**Table of Debye temperature, longitudinal speed of sound, shear modulus and density for crystals that contain boron**

The table holds calculated Debye temperature, longitudinal speed of sound, shear modulus and density for 11 crystals that contain boron. The method was PBEsol, and the program was VASP.

\begin{tabular}{lrrrr}
\hline
crystal & elastic Debye temperature (K) & longitudinal speed of sound (km/s) & shear modulus (GPa) & density (g/cm³) \\
\hline
B4PN3 (Pm) & 1498 & 13.8 & 261.47 & 3.3 \\
Sc2AlBN4 (P4/mmm) & 950 & 10.1 & 150.01 & 4.0 \\
AlInB2N4 (P-4m2) & 836 & 9.2 & 140.03 & 5.1 \\
B4SbP3 (Amm2) & 783 & 8.8 & 130.00 & 4.1 \\
NbMo2B6 (R-3m) & 769 & 8.5 & 168.53 & 7.3 \\
ScHfB4 (Pmmm) & 849 & 8.5 & 234.16 & 7.6 \\
Mg2HfB6 (R-3m) & 813 & 8.4 & 155.85 & 5.6 \\
AlInB2O6 (R-3) & 730 & 8.3 & 99.94 & 4.7 \\
B6Sb5P (P31m) & 521 & 6.5 & 96.31 & 5.9 \\
CuBSeS (P-4) & 454 & 6.1 & 58.27 & 5.1 \\
Ga3BAs4 (P-43m) & 380 & 5.3 & 52.49 & 5.4 \\
\hline
\end{tabular}

Of all the crystals, B4PN3 has the highest shear modulus. It is 261.47 GPa. At the other end stands Ga3BAs4, with 52.49 GPa. As a rule, the Debye temperature is higher in the crystals whose shear modulus is higher. The rule is not strict. The trend has exceptions. One is NbMo2B6. Its shear modulus is 168.53 GPa, above the 140.03 GPa of AlInB2N4. But its Debye temperature, 769 K, is lower than the 836 K of AlInB2N4. Take the 3 crystals that contain nitrogen. Their shear modulus is 183.84 GPa on average. The remaining crystals average 124.44 GPa.